The Fermi velocity, mean nearest-neighbour distance and density in this table rest on calculations with PBE in CP2K and cover 6 crystals that contain tellurium.

```json
[
  {"crystal": "LuTe (rock salt)", "mean Fermi velocity (×10⁵ m/s)": 7.879, "mean nearest-neighbour distance (Å)": 3.0290, "density (g/cm³)": 9.04},
  {"crystal": "AlInTe2 (R-3m)", "mean Fermi velocity (×10⁵ m/s)": 6.887, "mean nearest-neighbour distance (Å)": 2.9915, "density (g/cm³)": 5.60},
  {"crystal": "Hg2TeS (P4/mmm)", "mean Fermi velocity (×10⁵ m/s)": 6.188, "mean nearest-neighbour distance (Å)": 2.9465, "density (g/cm³)": 9.00},
  {"crystal": "CoNiTe2 (P-3m1)", "mean Fermi velocity (×10⁵ m/s)": 3.177, "mean nearest-neighbour distance (Å)": 2.6523, "density (g/cm³)": 8.32},
  {"crystal": "Mn2TeO (P3m1)", "mean Fermi velocity (×10⁵ m/s)": 3.114, "mean nearest-neighbour distance (Å)": 2.2002, "density (g/cm³)": 5.26},
  {"crystal": "YNbTe2 (P-3m1)", "mean Fermi velocity (×10⁵ m/s)": 2.847, "mean nearest-neighbour distance (Å)": 2.9248, "density (g/cm³)": 7.14}
]
```

- Crystals with a higher Fermi velocity tend to have a larger mean nearest-neighbour distance as well, though not in every case.
- One exception involves CoNiTe2 and YNbTe2. The Fermi velocity of CoNiTe2 (3.177 ×10⁵ m/s) exceeds that of YNbTe2 (2.847 ×10⁵ m/s), while its mean nearest-neighbour distance (2.6523 Å) is smaller than that of YNbTe2 (2.9248 Å).
- At 3.0290 Å, the mean nearest-neighbour distance of LuTe is the largest in the table. The smallest mean nearest-neighbour distance belongs to Mn2TeO, with 2.2002 Å.